Below are mean nearest-neighbour distance and surface energy of 7 films with (11-20) faces. We calculated them with UPET at the PET-OMat-S level.

| crystal | crystal structure | film | mean nearest-neighbour distance (Å) | surface energy (J/m²) |
|---|---|---|---|---|
| TiIn(11-20) | WC type | 7.7 Å | 2.815 | 0.956 |
| In5Sb3As2(11-20) | R3m | 9.0 Å | 2.763 | 0.350 |
| HfP(11-20) | P6_3/mmc | 5.4 Å | 2.506 | 1.678 |
| CoRh(11-20) | WC type | 4.0 Å | 2.438 | 2.354 |
| Si3Ge2C(11-20) | P3m1 | 5.4 Å | 2.156 | 0.694 |
| Ge3C(11-20) | P3m1 | 7.1 Å | 2.090 | 0.330 |
| NbSiC2(11-20) | R3m | 9.6 Å | 1.918 | 1.699 |

In these crystals, surface energy and mean nearest-neighbour distance do not appear to be related in any clear way.